This table holds calculated values of the refractive index and elastic constant C13 for 6 crystals that contain antimony. The calculations were done in VASP at the PBE level.

\begin{tabular}{lrrr}
\hline
crystal & structure & long-wavelength refractive index & C13 (GPa) \\
\hline
Li2TaSbO6 & R3 & 2.16 & 92 \\
CaMg2Sb2 & P-3m1 & 3.27 & 21 \\
Li2TaSbO6 & P4/m & 2.14 & 51 \\
LiTiSnSbO6 & R3 & 2.59 & 44 \\
LiBeSb & P6\_3/mmc & 3.84 & 8 \\
CuSbSO & R3m & 3.21 & 29 \\
\hline
\end{tabular}

Crystals with a higher refractive index mostly have a lower elastic constant C13, although this is a tendency rather than a strict rule. An exception appears with Li2TaSbO6 (R3) and Li2TaSbO6 (P4/m). The elastic constant C13 of Li2TaSbO6 (R3) is higher (92 GPa, against 51 GPa for Li2TaSbO6 (P4/m)), even though Li2TaSbO6 (R3) has the higher refractive index (2.16, against 2.14).